### Outward shift of the neighbours and maximum shift of a host atom across a set of point defects in crystals that contain tin

Here we look at 9 point defects in crystals that contain tin. For each one, the outward shift of the neighbours and maximum shift of a host atom were computed with SevenNet-l3i5, using SevenNet, and the results are collected in the table.

```
crystal,crystal structure,defect,mean outward shift of neighbours (Å),max. shift of a host atom (Å)
Ge7Sn,Amm2,"Ge vacancy (site 2 of 5), cell of 31 atoms",-0.493,1.935
SiGe6Sn5,P3m1,"Ge vacancy (site 4 of 6), cell of 35 atoms",-0.430,0.489
SiGe4Sn3,P3m1,"Sn vacancy (site 3 of 3), cell of 31 atoms",-0.359,0.364
GeSnO4,Cmmm,"O vacancy (next to 2 Ge and 1 Sn), cell of 23 atoms",-0.177,0.814
Nb3Sn,Pm-3n,"Nb vacancy, cell of 31 atoms",0.017,0.062
AgPd2Sn2,P3m1,"Sn-on-Pd antisite (next to 3 Ag, 3 Pd and 5 Sn), cell of 30 atoms",0.092,0.317
SnPb4TeSe4,R3m,"Pb vacancy (site 2 of 4), cell of 29 atoms",0.098,0.131
SnSiO4,P-42_1m,"Sn-on-Si antisite, cell of 24 atoms",0.178,0.227
Si7SnC8,Pm,"Si-on-C antisite (site 3 of 8), cell of 32 atoms",0.292,0.318
```

Sort the rows by outward shift of the neighbours and the maximum shift of a host atom mostly drops as you go, so a larger outward shift of the neighbours usually means a smaller maximum shift of a host atom. The Si-on-C antisite in Si7SnC8 and the Nb vacancy in Nb3Sn run against this tendency. The Si-on-C antisite in Si7SnC8 has the larger outward shift of the neighbours of the two (0.292 Å and 0.017 Å), while its maximum shift of a host atom is larger (0.318 Å and 0.062 Å). If we take only the crystals that contain germanium, there are 4 of them, and their mean maximum shift of a host atom is 0.900 Å. The remaining ones come to 0.211 Å. Scanning the maximum shift of a host atom column, you will find the largest value for the Ge vacancy in Ge7Sn, at 1.935 Å, and the smallest for the Nb vacancy in Nb3Sn, at 0.062 Å.